For this exercise I calculated the formation energy, bulk modulus and transverse speed of sound of 13 crystals that contain nitrogen with PET-MAD-S 1.6, running UPET, and collected the results in the table below. The mean atomic mass column is taken from the formula, not from the calculations.

```
crystal      structure  formation energy (eV/atom)  bulk modulus (GPa)  transverse speed of sound (km/s)  mean atomic mass (u)
Al2PN               Cm                       -0.98               134.9                              5.14                 24.74
Ti4VC2N3           R3m                       -1.50               254.9                              5.46                 30.85
Na2SbPN4           I-4                       -0.37                90.0                              3.61                 31.84
Ga4N3F3             C2                       -1.29               149.1                              3.42                 37.79
YAl2InN4           I-4                       -1.20               157.3                              3.61                 39.21
Nb3Ga3N8            Pm                       -0.76               119.3                              3.15                 42.85
YSc2InN4          P2/m                       -1.57               176.3                              4.56                 43.71
HfSiGe3SnN8         Pm                       -0.46               138.9                              2.86                 46.80
HfSi3Pb2N8          C2                       -0.48               149.1                              3.12                 56.37
In4CN3           Pm-3m                        0.42               174.5                              3.30                 64.16
ZrWMoN3         Cmc2_1                       -0.80               272.4                              3.76                 68.84
Ga3In2As4N         R3m                       -0.29                68.7                              2.57                 75.25
TaN              P-62m                       -1.30               277.1                              3.52                 97.48
```

- As a rule, where the transverse speed of sound is higher, the formation energy is lower.
- Compare Al2PN with TaN: with transverse speed of sound values of 5.14 km/s and 3.52 km/s, the transverse speed of sound of Al2PN is higher. Its formation energy, however, is higher, at -0.98 eV/atom against -1.30 eV/atom.
- Of all entries, Ti4VC2N3 has the highest transverse speed of sound, at 5.46 km/s, and Ga3In2As4N the lowest, at 2.57 km/s.
- The 3 crystals that contain gallium have a mean transverse speed of sound of 3.05 km/s. For the others the mean is 3.89 km/s.